Density of states near the Fermi level and work function computed for a set of films with (001) faces

The density of states near the Fermi level and work function of 9 films with (001) faces were computed at the PBEsol level with VASP. The table below collects the results.

| crystal | crystal structure | film | DOS within 0.2 eV of the Fermi level (states/eV per atom) | work function (eV) |
|---|---|---|---|---|
| KVSe2(001) | C2/c | 10.4 Å | 0.86 | 3.883 |
| Al12Mo(001) | Im-3 | 11.3 Å | 0.45 | 4.096 |
| Nb2W5(001) | C2/m | 5.2 Å | 1.08 | 4.107 |
| MnFe2Co2(001) | C2/m | 13.3 Å | 1.12 | 4.375 |
| Ag2W11(001) | – | 8 Å, Ag at the surface | 0.90 | 4.381 |
| PdSb2(001) | Pa-3 | 12.9 Å | 0.31 | 4.516 |
| MnGaFeAs(001) | P2_1 | 4.7 Å | 0.57 | 4.520 |
| InAs(001) | rock salt | 8.5 Å | 0.60 | 4.749 |
| CoRh(001) | C2/m | 4.3 Å | 1.64 | 4.928 |

Of all entries, the work function of CoRh(001) was largest (4.928 eV), and that of KVSe2(001) was smallest (3.883 eV). No clear relation between work function and density of states near the Fermi level was seen in this table. Al12Mo(001) and Nb2W5(001) had nearly the same work function (4.096 eV and 4.107 eV), but their density of states near the Fermi level differed clearly (0.45 states/eV per atom against 1.08 states/eV per atom).